### Calculated volume per atom and formation energy: crystals that contain zirconium

The table below collects the volume per atom and formation energy for 11 crystals that contain zirconium, computed with PET-MAD-S 1.6 in UPET.

```
crystal              volume per atom (Å³)  formation energy (eV/atom)
ZrTi3N4 (R-3m)                      10.18                     -1.9500
ZrNb5N6 (R32)                       10.90                     -1.4420
ZrHfCN (R3m)                        12.35                     -1.5999
Zr2N (rutile)                       16.15                     -1.4244
Zr2AlC (P6_3/mmc)                   17.37                     -0.7717
Zr2P2S (P-3m1)                      19.69                     -1.0859
Zr2AlSb (Pmn2_1)                    21.19                     -0.6526
ZrCdS3 (R-3c)                       22.39                     -1.3248
ZrHf (R-3m)                         22.97                      0.0634
ZrP2S6 (Fdd2)                       27.98                     -0.8371
Ca2ZrHfTe6 (P2_1/c)                 31.14                     -1.2931
```

Of all the crystals here, ZrHf gives the highest formation energy, 0.0634 eV/atom, and ZrTi3N4 the lowest formation energy, -1.9500 eV/atom. Most of the time, the crystal with the higher formation energy is also the one with the larger volume per atom.

One exception is Zr2AlSb against Ca2ZrHfTe6: Zr2AlSb has the higher formation energy (-0.6526 eV/atom against -1.2931 eV/atom), yet its volume per atom is smaller, 21.19 Å³ against 31.14 Å³. Next, Zr2AlC and ZrCdS3 give us one more exception. Even though Zr2AlC has the higher formation energy (-0.7717 eV/atom, compared with -1.3248 eV/atom for ZrCdS3), the volume per atom of Zr2AlC is smaller, at 17.37 Å³ against 22.39 Å³.